**Band gaps of crystals that contain scandium**

The band gaps of 15 crystals that contain scandium, calculated at the revTPSS level with VASP, are listed in the table. The crystal structures were not relaxed in these calculations but taken from a prior relaxation with PBE. Unlike the other quantities, the mean atomic mass is fixed by the chemical formula and requires no calculation.

```
crystal,mean atomic mass (u),band gap (eV)
ScGeBiTe2Se2 (Pmm2),106,0.0
ScTaMo2 (P2/m),104,0.0
ScAg (CsCl type),76,0.0
Sc3Mn3Sn2 (P-6m2),67,0.0
Ba2ScTaO6 (P4/mmm),60,1.1
LaSc2BiO6 (P3m1),53,1.7
ScIn3O6 (R3),49,2.1
ScInN2 (P-3m1),47,0.8
LaScO3 (cubic perovskite),46,2.8
YSc3InN5 (R3m),41,0.5
Sc3AlInN5 (R3m),35,0.9
MgScGaO4 (R3m),29,3.1
KScTi2O6 (P4/mmm),28,1.5
Mg3Sc2N4 (C2/c),24,1.7
ScAlBN3 (P3m1),21,2.2
```

Averaged over the 6 crystals that contain oxygen, the band gap amounts to 2.0 eV. The average over the rest of the table is 0.7 eV. In most cases, the band gap is smaller where the mean atomic mass is higher. One counterexample is found in LaSc2BiO6, whose mean atomic mass is higher than that of YSc3InN5 (53 u against 41 u) while its band gap is larger (1.7 eV against 0.5 eV).